## Table of maximum shift of a host atom, density of states near the Fermi level and defect formation energy for hydrogen interstitials

For 8 hydrogen interstitials I computed maximum shift of a host atom, density of states near the Fermi level and defect formation energy at the PBEsol level in GPAW 26.7.0. The table gives the values.

| crystal | crystal structure | defect | max. shift of a host atom (Å) | DOS within 0.4 eV of the Fermi level (states/eV per atom) | defect formation energy (eV) |
|---|---|---|---|---|---|
| ZnPd | P4/mmm | H interstitial, cell of 33 atoms | 0.17 | 0.24 | 0.7 |
| Ta4NbC5 | C2/m | H interstitial, cell of 31 atoms | 0.15 | 0.31 | 1.8 |
| TiGa3 | I4/mmm | H interstitial, cell of 37 atoms | 0.10 | 0.34 | 0.4 |
| TiTaMo2Si8 | C222 | H interstitial, cell of 25 atoms | 0.21 | 0.38 | 1.0 |
| TiAl3 | I4/mmm | H interstitial, cell of 37 atoms | 0.06 | 0.40 | 0.0 |
| Be4GaRe | F-43m | H interstitial, cell of 25 atoms | 0.15 | 0.45 | 0.4 |
| YTiGe | P4/nmm | H interstitial, cell of 25 atoms | 0.08 | 0.98 | −0.9 |
| Zr | hcp | H interstitial, cell of 37 atoms | 0.03 | 1.09 | −0.6 |

The largest value of maximum shift of a host atom in this set, 0.21 Å, is that of the H interstitial in TiTaMo2Si8. The smallest, 0.03 Å, is that of the H interstitial in Zr. On the whole, a larger maximum shift of a host atom goes with a higher defect formation energy in this table. This does not hold for the H interstitial in ZnPd and the H interstitial in Ta4NbC5. Although the H interstitial in ZnPd has the larger maximum shift of a host atom (0.17 Å against 0.15 Å), its defect formation energy of 0.7 eV is lower than that of the H interstitial in Ta4NbC5, 1.8 eV.